# Table of crystals of three elements with formation energy, net spin moment per atom and mean nearest-neighbour distance

For 7 crystals of three elements I calculated the formation energy, net spin moment per atom and mean nearest-neighbour distance with PBE+D3(BJ), using VASP, and collected the results in the table below.

```json
[
  {"crystal": "VBiS4 (P-6m2)", "formation energy (eV/atom)": -0.323, "net moment per atom (μB)": 0.1, "mean nearest-neighbour distance (Å)": 2.5684},
  {"crystal": "VBiTe4 (P-6m2)", "formation energy (eV/atom)": -0.070, "net moment per atom (μB)": 0.1, "mean nearest-neighbour distance (Å)": 2.9286},
  {"crystal": "VAlTe4 (P-6m2)", "formation energy (eV/atom)": -0.154, "net moment per atom (μB)": 0.1, "mean nearest-neighbour distance (Å)": 2.7430},
  {"crystal": "ZrVO4 (P-3m1)", "formation energy (eV/atom)": -2.599, "net moment per atom (μB)": 0.2, "mean nearest-neighbour distance (Å)": 2.0375},
  {"crystal": "V2TeSe3 (P3m1)", "formation energy (eV/atom)": -0.587, "net moment per atom (μB)": 0.2, "mean nearest-neighbour distance (Å)": 2.5089},
  {"crystal": "LaVTe4 (P2/m)", "formation energy (eV/atom)": -0.581, "net moment per atom (μB)": 0.2, "mean nearest-neighbour distance (Å)": 2.7799},
  {"crystal": "VTeSe (P3m1)", "formation energy (eV/atom)": -0.492, "net moment per atom (μB)": 0.3, "mean nearest-neighbour distance (Å)": 2.5665}
]
```

- Of all the entries, ZrVO4 has the smallest mean nearest-neighbour distance (2.0375 Å), while VBiTe4 has the largest (2.9286 Å).
- As a rough rule, crystals with a higher formation energy here also tend to have a larger mean nearest-neighbour distance, though not in every case.
- VBiS4 and LaVTe4 go against the trend. The formation energy is higher for VBiS4 (-0.323 eV/atom versus -0.581 eV/atom), but the mean nearest-neighbour distance of VBiS4 (2.5684 Å) is smaller than that of LaVTe4 (2.7799 Å).